Crystals that contain arsenic and their density and volume per atom

Tblite 0.8.0 was used with GFN1-xTB for all entries. The table holds density and volume per atom. It covers 16 crystals that contain arsenic.

| crystal | structure | density (g/cm³) | volume per atom (Å³) |
|---|---|---|---|
| In6SbAs3P2 | P31m | 5.36 | 28.3 |
| In8SbAs2P5 | R3m | 5.03 | 27.7 |
| AlGa3SbAs3 | Pmm2 | 4.92 | 24.6 |
| Ga5SbAs4P2 | R3 | 4.83 | 23.8 |
| Al3Ga4SbAs6 | I-4m2 | 4.68 | 23.6 |
| Al2Ga3As5 | Imm2 | 4.59 | 23.1 |
| Al2Ga2As3N | P-4m2 | 4.58 | 19.6 |
| AlIn3AsP3 | R3m | 4.46 | 25.1 |
| Ga3In2AsP4 | Imm2 | 4.45 | 23.8 |
| Al3Ga2As5 | I-4m2 | 4.37 | 22.6 |
| Al2Ga3As4P | Cm | 4.33 | 22.8 |
| Ga5AsP4 | R3m | 3.99 | 22.8 |
| Al5As4P | I-4m2 | 3.58 | 21.6 |
| Al4Ga2As3P3 | Pm | 3.56 | 21.9 |
| Al3GaAs2P2 | P3m1 | 3.44 | 21.9 |
| Al2AsP | P3m1 | 3.09 | 21.4 |

In6SbAs3P2 has the largest volume per atom in the table, at 28.3 Å³. Al2Ga2As3N has the smallest, at 19.6 Å³. The volume per atom and the density tend to rise together. A larger volume per atom usually comes with a higher density. Some crystals may not follow. Not every pair fits. Ga5AsP4 has the larger volume per atom, 22.8 Å³ compared with 19.6 Å³ for Al2Ga2As3N. Its density, 3.99 g/cm³, is lower than the 4.58 g/cm³ of Al2Ga2As3N. Take the mean atomic mass in u. Divide it by the volume per atom in Å³. Multiply the result by 1.6605. This gives the density in g/cm³. Split the table into two groups. The 4 crystals that contain indium have a mean volume per atom of 26.2 Å³. The rest average 22.5 Å³.